Below you will find 9 crystals that contain gallium, together with their bulk modulus, Debye temperature and Poisson's ratio. These numbers were calculated using MACE and MACE-MPA-0+D3(BJ). The mean atomic mass is fixed by the formula alone, so it does not depend on the calculations.

```
crystal	structure	bulk modulus (GPa)	elastic Debye temperature (K)	mean atomic mass (u)	Poisson's ratio
AlGaAu2O4	R-3m	161	368.9	69	0.329
Y2GaInO6	P-6m2	161	469.1	46	0.326
GaP	wurtzite	85	382.5	50	0.294
GaBSbP	P3m1	82	350.1	58	0.288
Sc2AlGaIn2N6	Pm	214	634.4	42	0.273
GaP3O9	Cc	64	559.0	24	0.193
Li4Ga3InSe8	R3m	37	209.0	61	0.334
AlGaIn8Sb10	Cm	47	189.4	112	0.325
GaSiO3	P-31m	145	581.0	29	0.305
```

The Poisson's ratio ranges from 0.193 for GaP3O9 up to 0.334 for Li4Ga3InSe8. There is a tendency here: the higher the Poisson's ratio, the higher the mean atomic mass. It does not hold for every pair.

Compared with GaBSbP, Y2GaInO6 has the higher Poisson's ratio (0.326 against 0.288), yet its mean atomic mass of 46 u is lower than the 58 u of GaBSbP. Compare AlGaAu2O4 with AlGaIn8Sb10. Their Poisson's ratio is almost identical, at 0.329 and 0.325, yet the mean atomic mass is 69 u for AlGaAu2O4 and 112 u for AlGaIn8Sb10. Calculations of this kind do not tell us whether all of these crystals can actually be made, and some exist only on paper.